Below you'll find the minimum direct gaps of 12 crystals of two elements. Everything was calculated in GPAW at the HSE06@PBE level. For the structures, we started from ones relaxed with r2SCAN+D3(BJ). The mean atomic mass follows directly from the chemical formula, so no calculation was needed for it.

```
crystal	minimum direct gap (eV)	mean atomic mass (u)
RuO4 (P-43n)	3.71	33
SeI2 (rutile)	1.74	111
GaSe (P6_3mc)	1.70	74
H2Se (P4_2nm)	4.61	27
BeI2 (Ibam)	5.00	88
LiF (I4/mmm)	9.80	13
WSe3 (P4/ncc)	0.82	105
PF5 (P6_3/mmc)	10.09	21
AsS (P2_1/c)	2.43	53
GeSe2 (Ibam)	1.94	77
Sb2O3 (Fd-3m)	4.21	58
HfCl4 (P2/c)	5.50	64
```

Minimum direct gap and mean atomic mass mostly pull in opposite directions in this table. One exception is BeI2 against AsS: BeI2 has the larger minimum direct gap (5.00 eV versus 2.43 eV), but its mean atomic mass is higher, 88 u versus 53 u. PF5 has the largest minimum direct gap here, 10.09 eV. At the other end is WSe3, with 0.82 eV. Take the 5 crystals that contain selenium: mean minimum direct gap 2.16 eV. The others: mean minimum direct gap 5.82 eV.